# Crystals that contain oxygen, with calculated elastic constant C12 and volume per atom

Using the unnamed code and r2SCAN, the elastic constant C12 and volume per atom were calculated for 12 crystals that contain oxygen. The results are tabulated below.

```
crystal                    C12 (GPa)  volume per atom (Å³)
GeSnO2 (P4mm)                 106.56                15.933
SiO2 (P3_121)                   8.73                12.620
GeO2 (rutile)                 185.50                 9.306
BaNbO3 (cubic perovskite)     107.93                13.784
CdO (P6_3mc)                  105.72                16.307
CaSnO2 (P4mm)                  77.03                17.825
La2O3 (P-3m1)                 127.04                16.434
Sc2O3 (R-3c)                  159.68                11.675
AlGaIn2O6 (P-6m2)             160.45                11.189
Sn2PbO4 (P4_2/mbc)             51.86                17.935
LuAl3O6 (R3)                  174.74                 9.512
AlInAu2O4 (R-3m)               99.98                12.860
```

The elastic constant C12 is highest for GeO2 and lowest for SiO2, with values of 185.50 GPa and 8.73 GPa respectively. Crystals with a higher elastic constant C12 tend to have a smaller volume per atom, although the trend is not without exceptions. The trend does not hold for La2O3 and SiO2. Although the elastic constant C12 of La2O3 is higher (127.04 GPa compared with 8.73 GPa), its volume per atom of 16.434 Å³ is larger than the 12.620 Å³ of SiO2. Of the crystals in the table, 3 contain tin. Their mean elastic constant C12 is 78.48 GPa, while that of the rest is 125.53 GPa.